Change in volume per atom, maximum gap near the Fermi level and distance to the site's neighbours in a set of point defects in crystals that contain gallium

For 16 point defects in crystals that contain gallium, the change in volume per atom, maximum gap near the Fermi level and distance to the site's neighbours given below were calculated with PBE using VASP.

```
crystal     crystal structure                                                             defect  change in volume (%)  max. gap near the Fermi level (eV)  mean distance to neighbours (Å)
NaGaSi2O6                C2/c                                                           12.5% Sb                  6.88                                2.05                             2.02
GaAl3N4                  P3m1                                                             25% Si                 -0.42                                2.04                             1.87
AlGa5N6                    R3                                         Ge-doped, cell of 24 atoms                  1.70                                1.76                             1.94
MgGa4CdO8               F-43m                                                             25% Sn                  7.83                                1.52                             2.16
ScGaCu2O4               P-3m1                                         Zn-doped, cell of 32 atoms                  0.79                                1.44                             2.15
GaN                  wurtzite                                                             25% Zn                  1.00                                1.18                             2.01
ZnGa2Se4                  I-4  In-doped, +3% biaxial strain in the (001) plane, cell of 35 atoms                  1.30                                1.10                             2.73
ScAlGaN3                 P3m1                                         Zr-doped, cell of 24 atoms                  0.84                                1.10                             2.22
Al3Ga3AsP5                 P1                                         Pb-doped, cell of 36 atoms                  2.55                                1.03                             2.70
Zn3Ga2O6                  R3m                                                            5.56% N                  0.33                                0.88                             2.06
InGaZnO4                  R3m                                         Sb-doped, cell of 28 atoms                  4.84                                0.79                             2.21
Ga2AsP                    R3m                                                           14.3% Te                  3.09                                0.57                             2.71
AlGa4As2P3               Imm2                                                           12.5% Ge                  1.35                                0.53                             2.47
Al2Ga3InP6               P3m1                                                           11.1% Si                 -0.24                                0.49                             2.31
Ga2InAsP2               I-4m2                                         Ge-doped, cell of 30 atoms                  0.19                                0.46                             2.45
AlGaSbP            I2_12_12_1                                                           12.5% Ge                  0.79                                0.36                             2.48
```

- Among these crystals, AlGaSbP with 12.5% Ge has the smallest maximum gap near the Fermi level, 0.36 eV, while that of NaGaSi2O6 with 12.5% Sb is largest, 2.05 eV.
- Comparing any two crystals, the one with the larger maximum gap near the Fermi level usually has the smaller distance to the site's neighbours.
- For In-doped ZnGa2Se4 and Al2Ga3InP6 with 11.1% Si, the maximum gap near the Fermi level is 1.10 eV and 0.49 eV, and the distance to the site's neighbours is 2.73 Å and 2.31 Å. Here the crystal with the larger maximum gap near the Fermi level has the larger distance to the site's neighbours, against the tendency.
- Of the crystals listed, 6 contain phosphorus. Their mean maximum gap near the Fermi level is 0.57 eV, compared with 1.39 eV for the others.